**Calculated lattice parameters a of crystals with the fluorite structure**

The table holds calculated lattice parameters a of 6 crystals with the fluorite structure. Method: PET-OMAD-S+D3(BJ). Program: UPET 0.3.1. Unlike the other values, the mean atomic mass is fixed by the formula.

| crystal | a (Å) | mean atomic mass (u) |
|---|---|---|
| HfO2 | 5.0045 | 70.2 |
| CdF2 | 5.3613 | 50.1 |
| BaF2 | 6.1176 | 58.4 |
| CaCl2 | 6.5438 | 37.0 |
| SrCl2 | 6.8253 | 52.8 |
| BaCl2 | 7.1648 | 69.4 |

BaCl2 has the largest lattice parameter a in the table, 7.1648 Å. The smallest lattice parameter a belongs to HfO2, with 5.0045 Å. The lattice parameter a varies without clear relation to the mean atomic mass. The crystals that contain chlorine number 3. Their lattice parameter a is 6.8446 Å on average, against 5.4945 Å for the others.